The table below lists the mean nearest-neighbour distance, density and formation energy of 10 crystals that contain indium, calculated with PET-OMat-S in UPET 0.3.1.

\begin{tabular}{lrrr}
\hline
crystal & mean nearest-neighbour distance (Å) & density (g/cm³) & formation energy (eV/atom) \\
\hline
HfIn (Pnma) & 2.8735 & 10.68 & 0.01 \\
In4CN3 (Pm-3m) & 2.3695 & 8.01 & 0.59 \\
YIn3Si2 (P6/mmm) & 3.0207 & 5.61 & 0.17 \\
In2BSb2As (P3m1) & 2.4798 & 5.56 & 0.20 \\
Ga4InSb5 (R3m) & 2.7063 & 5.32 & -0.12 \\
AlIn2Sb3 (P3m1) & 2.7803 & 5.01 & -0.11 \\
Al3Ga4InSb4As4 (Pm) & 2.5723 & 4.75 & -0.22 \\
Sc6Al3InN10 (Amm2) & 2.1343 & 4.61 & -1.41 \\
Al3Ga2InAs6 (P3m1) & 2.5020 & 4.42 & -0.37 \\
Al3InN4 (P3m1) & 1.9252 & 4.39 & -1.00 \\
\hline
\end{tabular}

Crystals with a higher density tend to have a higher formation energy as well. An exception is HfIn: its density (10.68 g/cm³) is higher than that of In2BSb2As (5.56 g/cm³), yet its formation energy (0.01 eV/atom) is lower than that of In2BSb2As (0.20 eV/atom). Of all entries, HfIn shows the highest density, 10.68 g/cm³, and Al3InN4 the lowest, 4.39 g/cm³.